Minimum optical phonon frequency and product of resistivity and mean free path across crystals of two elements

Calculations with PBEsol in VASP supplied the minimum optical phonon frequency and product of resistivity and mean free path for the 12 crystals of two elements listed here. The mean atomic mass is included for reference. It depends only on the formula and not on any calculation.

```
crystal    structure  min. optical phonon at Γ (cm⁻¹)  mean atomic mass (u)  resistivity × mean free path (×10⁻¹⁶ Ω m²)
HfH2          I4/mmm                             1090                  60.2                                      18.736
MoB          WC type                              452                  53.4                                       5.256
TiMo3           Immm                              191                  83.9                                       7.979
Ti3Cu2        I4/mmm                              152                  54.1                                       9.244
YSi             Cmcm                              151                  58.5                                      17.035
NiMo2         I4/mmm                              137                  83.5                                       9.156
HfCl2       fluorite                              130                  83.1                                      12.323
FePd         WC type                              125                  81.1                                       8.266
CoCu2      CdI2 type                              105                  62.0                                       6.680
CuIr            P3m1                               84                 127.9                                       7.340
Cu2Au    cubic Laves                               57                 108.0                                       9.267
LaZn3     Cu3Au type                              -39                  83.8                                      11.329
```

The spread in product of resistivity and mean free path is bounded by MoB, at 5.256 ×10⁻¹⁶ Ω m², and HfH2, at 18.736 ×10⁻¹⁶ Ω m². Knowing the minimum optical phonon frequency of one of these crystals says little about its product of resistivity and mean free path. Those 3 crystals that contain molybdenum average 7.464 ×10⁻¹⁶ Ω m² in product of resistivity and mean free path, while the remaining ones average 11.136 ×10⁻¹⁶ Ω m². Similar minimum optical phonon frequencies of 152 cm⁻¹ and 151 cm⁻¹ conceal a clear difference in product of resistivity and mean free path between Ti3Cu2 and YSi: 9.244 ×10⁻¹⁶ Ω m² compared with 17.035 ×10⁻¹⁶ Ω m².

The phonon frequencies in the table follow the usual convention, in which an imaginary frequency is written as a negative number. Any such value signals that the structure cannot remain stable in this form.